The following values of change in volume per atom and distance to the site's neighbours for 20 point defects in crystals that contain niobium are calculated, not measured. The calculations used LAK as implemented in VASP.

<table>
<tr><th>crystal</th><th>crystal structure</th><th>defect</th><th>change in volume (%)</th><th>mean distance to neighbours (Å)</th></tr>
<tr><td>NbP</td><td>NiAs type</td><td>25% O</td><td>-7.89</td><td>2.42</td></tr>
<tr><td>Nb3AsP2</td><td>Cm</td><td>25% C</td><td>-2.98</td><td>2.43</td></tr>
<tr><td>TaNbC</td><td>P3m1</td><td>16.7% V</td><td>-1.87</td><td>2.12</td></tr>
<tr><td>Nb3Te</td><td>Pm-3n</td><td>25% Se</td><td>-1.79</td><td>2.94</td></tr>
<tr><td>Nb3Pb</td><td>Pm-3n</td><td>25% In</td><td>-0.44</td><td>3.03</td></tr>
<tr><td>TiNb2C3</td><td>P-3m1</td><td>16.7% N</td><td>-0.42</td><td>2.29</td></tr>
<tr><td>NbGe2</td><td>P6_222</td><td>16.7% Ta</td><td>-0.32</td><td>2.83</td></tr>
<tr><td>Nb6AlIn</td><td>Pm-3</td><td>16.7% Ta</td><td>0.05</td><td>3.08</td></tr>
<tr><td>TaNbN</td><td>P31m</td><td>O-doped, cell of 27 atoms</td><td>0.21</td><td>2.20</td></tr>
<tr><td>TaNbAl6</td><td>C2/m</td><td>8.33% Ge</td><td>0.23</td><td>2.84</td></tr>
<tr><td>Zr2NbN3</td><td>P-3m1</td><td>O-doped, cell of 24 atoms</td><td>0.25</td><td>2.39</td></tr>
<tr><td>NbAl3Pt2</td><td>Pmc2_1</td><td>25% Pd</td><td>0.73</td><td>2.80</td></tr>
<tr><td>ZrTa2Nb3N6</td><td>Amm2</td><td>16.7% O</td><td>0.86</td><td>2.31</td></tr>
<tr><td>ZrTaNb2N4</td><td>P3m1</td><td>Sb-doped, −2.4% biaxial strain in the (0001) plane, cell of 32 atoms</td><td>1.15</td><td>2.35</td></tr>
<tr><td>Nb4GaSe8</td><td>F-43m</td><td>12.5% Te</td><td>2.39</td><td>2.78</td></tr>
<tr><td>NaLiNb2O6</td><td>R3</td><td>Hg-doped, cell of 40 atoms</td><td>3.11</td><td>2.50</td></tr>
<tr><td>TaNbSi2</td><td>Pmm2</td><td>25% As</td><td>3.15</td><td>2.94</td></tr>
<tr><td>NbC</td><td>rock salt</td><td>6.25% Cl</td><td>3.84</td><td>2.58</td></tr>
<tr><td>NbO</td><td>Pm-3m</td><td>16.7% Sb</td><td>9.52</td><td>2.63</td></tr>
<tr><td>TiNbPb2O6</td><td>Pmm2</td><td>16.7% N</td><td>9.90</td><td>2.34</td></tr>
</table>

No clear trend links the change in volume per atom to the distance to the site's neighbours among these crystals. The 3 crystals that contain aluminium have a mean distance to the site's neighbours of 2.91 Å. For the remainder the mean is 2.53 Å.